# Calculated mean nearest-neighbour distance and surface energy of films that contain gold

We calculate the mean nearest-neighbour distance and surface energy of 9 films that contain gold with PBE, using VASP, and collect the results in the table below.

\begin{tabular}{lrrrr}
\hline
crystal & crystal structure & film & mean nearest-neighbour distance (Å) & surface energy (J/m²) \\
\hline
Cu2Au(11-20) & CdI2 type & 5.6 Å & 2.50 & 1.11 \\
CuAu3Sn4(100) & C2/m & 11.0 Å & 2.69 & 0.77 \\
ScAuGe(100) & P4/nmm & 4.8 Å & 2.70 & 0.65 \\
AuPd(100) & P4/nmm & 8.6 Å & 2.76 & 1.26 \\
AuPt3(111) & Cu3Au type & 6.9 Å & 2.80 & 1.27 \\
Hf4CuAu(100) & C2/m & 22.9 Å & 2.87 & 2.63 \\
Au5Pt(100) & C2/m & 7.1 Å & 2.89 & 0.80 \\
Au3Bi(100) & Pmmn & 11.6 Å & 2.89 & 0.64 \\
Zr2Au(100) & I4/mmm & 6.6 Å & 2.91 & 1.63 \\
\hline
\end{tabular}

The mean nearest-neighbour distance and the surface energy show no clear relation in this table. The largest mean nearest-neighbour distance belongs to Zr2Au(100), with 2.91 Å. At the other end, the mean nearest-neighbour distance of Cu2Au(11-20) is smallest, with 2.50 Å.